# Density and minimum optical phonon frequency in crystals that contain aluminium, calculated values

Below are 16 crystals that contain aluminium. The columns give their density and minimum optical phonon frequency. These values come from SevenNet-l3i5 calculations in SevenNet. Unlike the other values, the mean atomic mass is not computed. It comes from the formula alone.

```
crystal     structure  density (g/cm³)  mean atomic mass (u)  min. optical phonon at Γ (cm⁻¹)
Al2FeRuO6        C2/m            4.068                 30.69                             -251
Al3Mo2           Fmmm            5.704                 54.57                             -105
Nb3Al2W3C4       P3m1            9.798                 77.69                              -81
TaAlN2O          C2/m            6.950                 50.39                              -67
Al5In2         I4/mmm            4.431                 52.08                              -35
TiAlCo8Mo2       P3m1            8.436                 61.52                               26
AlIn4As4N          Cm            5.439                 80.00                               29
Al2Mo       CdI2 type            5.449                 49.97                               38
Al4CuRu          R-3m            4.466                 45.42                               59
Al4Co15        P4/mmm            7.442                 52.21                               62
AlGa4InN6        P3m1            5.713                 42.06                               64
ZrAlCd2       Heusler            6.938                 85.76                               83
Ba2TaAlO6      P4/mmm            7.223                 57.86                               92
NbAlO4         I4_1/a            5.079                 30.65                              158
Al3InO6            R3            4.977                 29.18                              177
NbAl           P4/mmm            5.908                 59.94                              255
```

The highest minimum optical phonon frequency belongs to NbAl, with 255 cm⁻¹. The lowest belongs to Al2FeRuO6, with -251 cm⁻¹. The mean atomic mass and the minimum optical phonon frequency seem unrelated in this set. Al2FeRuO6 and NbAlO4 have nearly the same mean atomic mass, 30.69 u and 30.65 u. Their minimum optical phonon frequency differs clearly, -251 cm⁻¹ against 158 cm⁻¹. Negative entries in the phonon table are imaginary frequencies. Such a frequency shows that the crystal is not stable in the given structure.